**Calculated density, formation energy, lattice parameter a and maximum zone-centre phonon frequency without LO shift of crystals of space group Pmm2 that contain sulfur**

Using SevenNet at the SevenNet-0 level, we calculated the density, formation energy, lattice parameter a and maximum zone-centre phonon frequency without LO shift of 6 crystals of space group Pmm2 that contain sulfur. The results are tabulated below.

```
crystal       density (g/cm³)  formation energy (eV/atom)  a (Å)  max. phonon at Γ, no LO shift (cm⁻¹)
Hg2Pb2Te2SeS             6.55                       -0.26   4.76                                 188.1
HgPbSeS                  6.53                       -0.28   4.45                                 191.9
Mg3Cd3SeS5               4.50                       -0.92   3.82                                 311.4
K2In2TeSO2               3.77                       -1.07   3.62                                 365.5
KGaSO                    3.07                       -1.25   3.34                                 408.8
TiSnPb2S6                4.93                       -0.63   4.65                                 481.1
```

At 4.76 Å, the lattice parameter a of Hg2Pb2Te2SeS is the largest in the set. At the other end, KGaSO has a lattice parameter a of 3.34 Å. The lattice parameter a and the density broadly move together: crystals with a larger lattice parameter a mostly show a higher density. TiSnPb2S6 and HgPbSeS go against this tendency. TiSnPb2S6 has the larger lattice parameter a (4.65 Å against 4.45 Å), yet its density is lower (4.93 g/cm³ against 6.53 g/cm³). For the 3 entries that contain lead, the mean lattice parameter a comes to 4.62 Å. For all other entries it is 3.59 Å.